Listed below are 8 crystals of three elements with their shear modulus and density, all calculated in MACE with MACE-MPA-0+D3(BJ).

| crystal | shear modulus (GPa) | density (g/cm³) |
|---|---|---|
| GeSn4Se10 (P-3m1) | 15.13 | 5.9 |
| In4Se3S (R3m) | 16.58 | 5.1 |
| GaCuS2 (R-3m) | 20.96 | 4.4 |
| Hf2Se3S (P3m1) | 24.80 | 7.4 |
| Lu4S5O (C2) | 29.70 | 6.9 |
| Al2PN (P3m1) | 44.75 | 2.8 |
| GdGa3O6 (R3) | 63.02 | 7.1 |
| SrCa3O4 (C2/m) | 75.08 | 3.9 |

At 7.4 g/cm³, the density of Hf2Se3S is the highest in the table. That of Al2PN, at 2.8 g/cm³, is the lowest. Sorting the table by density leaves the shear modulus without a clear pattern.